## Table of density and mean nearest-neighbour distance for crystals of two elements

We ran HSE12s calculations in VASP for 10 crystals of two elements, and the table gives their density and mean nearest-neighbour distance. The mean atomic mass needs no calculation, since the formula already fixes it.

```
crystal	structure	mean atomic mass (u)	density (g/cm³)	mean nearest-neighbour distance (Å)
BaPb2	CdI2 type	184	8.071	3.238
InSb	wurtzite	118	5.632	2.827
TiSi	CsCl type	38	4.298	2.671
NbSi2	I4/mmm	50	5.730	2.664
ScP	rock salt	38	3.360	2.657
WSi2	I4/mmm	80	10.048	2.570
Al2Ir	antifluorite	82	8.236	2.526
Al2Ru	antifluorite	52	5.329	2.503
Al2Co	antifluorite	38	4.354	2.409
CdO	P6_3/mmc	64	6.960	2.228
```

The density and the mean atomic mass tend to rise together: a higher density usually comes with a higher mean atomic mass. Compare WSi2 with BaPb2. With 10.048 g/cm³, WSi2 has a higher density than BaPb2 (8.071 g/cm³), and still its mean atomic mass of 80 u is lower than that of BaPb2, which is 184 u. For BaPb2 the volume per atom is 37.838 Å³, and for WSi2 it is 13.221 Å³. This is why BaPb2 ends up less dense, even with the heavier atoms. Another case that does not fit is CdO compared with InSb. With 6.960 g/cm³, CdO has a higher density than InSb with 5.632 g/cm³, and still the mean atomic mass of CdO (64 u) is lower than that of InSb (118 u). InSb is less dense than CdO even though its atoms are heavier. The reason is that they take up more room, 34.877 Å³ per atom against 15.318 Å³.